For 8 crystals that contain lead, the table gives the band gap and volume per atom. These are calculated values, obtained with RPBE in VASP 6.6.1. We include the mean atomic mass for reference. It comes from the chemical formula, not from the calculations.

```
crystal,structure,mean atomic mass (u),band gap (eV),volume per atom (Å³)
Pb7Se3S4,R3m,129.7,0.7,29.4
ZrHfPb2O6,P4mm,78.0,2.3,15.2
PbSe,rock salt,143.1,0.6,30.9
BaPbTeSe,R3m,137.8,1.7,38.3
Ge2SnPb,R3m,117.8,0.0,33.0
SrTi2PbO6,Fm-3m,48.7,1.8,12.7
BaCa2PbSe,P4/mmm,100.7,0.0,40.1
GePb,zinc blende,139.9,0.0,34.8
```

The band gap and the volume per atom tend to move in opposite directions: crystals with a larger band gap usually have a smaller volume per atom. One exception: BaPbTeSe has a larger band gap than PbSe (1.7 eV against 0.6 eV), while its volume per atom is larger (38.3 Å³ against 30.9 Å³).

As a rule, RPBE gives volumes a little above the measured values, and densities correspondingly a little below them.